# Effective hole mass and band gap of crystals that contain oxygen from calculation

Below are 14 crystals that contain oxygen. For each one, FLEUR MaX-R8.1 calculations at the LDA level give the effective hole mass and band gap shown. The crystal structures were relaxed with PBEsol before these calculations.

```
crystal       structure  hole mass (mₑ)  band gap (eV)
ScTaO4             Cmmm             2.0           2.52
CdSnO3              R3c             2.1           0.69
NbAsO4             Cmmm             1.7           0.38
PbTiO3             P4mm             0.5           1.66
ZnAl2Ga2CdO8       Imm2             1.0           2.53
La2HfPbO6           R-3             0.9           2.31
ZnPbBi2O6            R3             2.6           1.71
KTlO               C2/m             1.5           1.07
Ti2SnPbO6         Fm-3m             0.4           1.22
Sr2TiO4          I4/mmm             1.5           1.95
LuYO3              P3m1             0.9           4.13
CaMgO2             R-3m             0.9           4.27
HfZn2GeO6            R3             3.7           3.04
CdGeO3             R-3c             1.7           1.07
```

The effective hole mass is largest for HfZn2GeO6, at 3.7 mₑ, and smallest for Ti2SnPbO6, at 0.4 mₑ. Knowing the effective hole mass of a crystal here tells you little about its band gap. The 3 crystals that contain zinc have a mean effective hole mass of 2.4 mₑ. The others average 1.3 mₑ.

As a rule, LDA gives band gaps below the measured ones.